The values below are electron affinity, band gap and ionisation energy of 8 films that contain calcium, computed with PBE0@PBE as implemented in GPAW. These calculations start from structures relaxed with another method, PBEsol.

```
crystal,crystal structure,film,electron affinity (eV),band gap (eV),ionisation energy (eV)
CaF2(001),Pnma,10.4 Å,0.653,9.3,9.92
CaSO4(110),F-43m,6.0 Å,1.536,7.6,9.17
Ca2PbF6(10-10),P-3m1,6.8 Å,1.492,6.8,8.29
Ca2BrCl3(11-20),P-6m2,11.8 Å,1.419,6.1,7.55
CaPbTe2(11-20),R-3m,9.0 Å,2.662,2.7,5.31
Ca2ZrSnS6(010),P2_1/c,10.5 Å,4.524,2.5,7.05
Ca4SiGe(101),P4/mmm,12.3 Å,1.590,1.8,3.44
CaMg2Bi2(0001),P-3m1,15.2 Å,2.596,1.8,4.40
```

Crystals with a larger band gap mostly have a smaller electron affinity, though not without exception. The tendency does not hold for CaSO4(110) and Ca2BrCl3(11-20). With 7.6 eV against 6.1 eV, CaSO4(110) leads in band gap, while its electron affinity of 1.536 eV is larger than the 1.419 eV of Ca2BrCl3(11-20). The largest electron affinity in the table belongs to Ca2ZrSnS6(010) (4.524 eV), the smallest to CaF2(001) (0.653 eV).